## A table of effective hole mass and band gap for crystals that contain aluminium

We start with 14 crystals that contain aluminium. Their effective hole mass and band gap were calculated with PBEsol in FLEUR, and the table shows the results. Keep in mind that a different method, PBE, was used to relax the crystal structures before these calculations were done. These results do not show that every crystal listed can be made. Some of them have so far existed only on paper.

| crystal | structure | hole mass (mₑ) | band gap (eV) |
|---|---|---|---|
| LaLuAl2O6 | R32 | 0.9 | 4.82 |
| LaLuAl2O6 | P-3m1 | 1.9 | 3.14 |
| Ca3Al2N4 | C2/c | 0.8 | 2.48 |
| Al3InN4 | Pm | 0.7 | 1.96 |
| La2CrAlO6 | R-3 | 2.7 | 1.66 |
| Al3As2P | P3m1 | 0.3 | 1.31 |
| Al2AsP | R3m | 0.3 | 1.30 |
| Sc2AlGaN4 | Cm | 0.4 | 0.96 |
| Al2SbAs | P-4m2 | 0.2 | 0.60 |
| Sc4Al3N7 | C2/m | 0.4 | 0.57 |
| AlGaAg2Se4 | I-4 | 0.2 | 0.54 |
| Al3InSb2As2 | Cmm2 | 0.1 | 0.38 |
| Y2ScAlN4 | I4/mmm | 0.4 | 0.37 |
| YAlN2 | P4/mmm | 0.2 | 0.32 |

If you sort the table by band gap, you will find that a larger band gap generally means a larger effective hole mass. One exception is worth pointing out: Al2SbAs has a larger band gap than Y2ScAlN4 (0.60 eV against 0.37 eV), but its effective hole mass is smaller, 0.2 mₑ compared with 0.4 mₑ. Another exception is found with Al3As2P and Sc4Al3N7. Al3As2P has the larger band gap of the two (1.31 eV against 0.57 eV), yet its effective hole mass is smaller than that of Sc4Al3N7 (0.3 mₑ against 0.4 mₑ). Of all the crystals in the table, La2CrAlO6 has the largest effective hole mass, at 2.7 mₑ, and Al3InSb2As2 the smallest effective hole mass, at 0.1 mₑ. If we separate out the 3 crystals that contain lanthanum, their effective hole mass averages 1.8 mₑ, against 0.4 mₑ for the others.